The table below lists the formation energy and mean nearest-neighbour distance of 16 crystals that contain titanium, calculated with SevenNet-0 in SevenNet.

```
crystal               formation energy (eV/atom)  mean nearest-neighbour distance (Å)
Ti2TaNbCo12 (I4/mmm)                       −0.25                               2.5432
ZrTiCrN3 (I4mm)                            −1.25                               2.0924
TiCuPbO4 (I4mm)                            −1.55                               2.0541
TiMnCo4Si2 (P4/nmm)                        −0.58                               2.4411
LaTiO3 (I4/mcm)                            −3.26                               2.1156
ZrTiPb2O6 (Fm-3m)                          −2.37                               2.1734
Ti5SnP6 (C2/m)                             −0.96                               2.4951
Gd3TiC (Pm-3m)                              0.06                               2.7107
ZrTiO4 (P2/c)                              −3.20                               1.9672
TiO2 (C222_1)                              −3.04                               1.8193
ZrTiO4 (Pc)                                −3.21                               1.9267
TiSi5C6 (P3m1)                             −0.28                               1.9013
CsTiTlF6 (P3m1)                            −3.01                               2.1730
BaHfTi2O7 (Imma)                           −3.07                               2.0337
TiTa7 (P2/m)                                0.00                               2.8449
HfTi3S8 (P-4m2)                            −1.12                               2.5030
```

As a general tendency, rather than a rule, the crystals with a higher formation energy are also those with a larger mean nearest-neighbour distance. TiSi5C6 departs from this tendency: its formation energy is higher than that of CsTiTlF6 (−0.28 eV/atom against −3.01 eV/atom), yet its mean nearest-neighbour distance is smaller (1.9013 Å against 2.1730 Å). The highest formation energy in the table belongs to Gd3TiC, at 0.06 eV/atom, while the lowest is that of LaTiO3, at −3.26 eV/atom.

Whether each of these crystals can actually be prepared is not determined by calculations of this type, and several exist only on paper.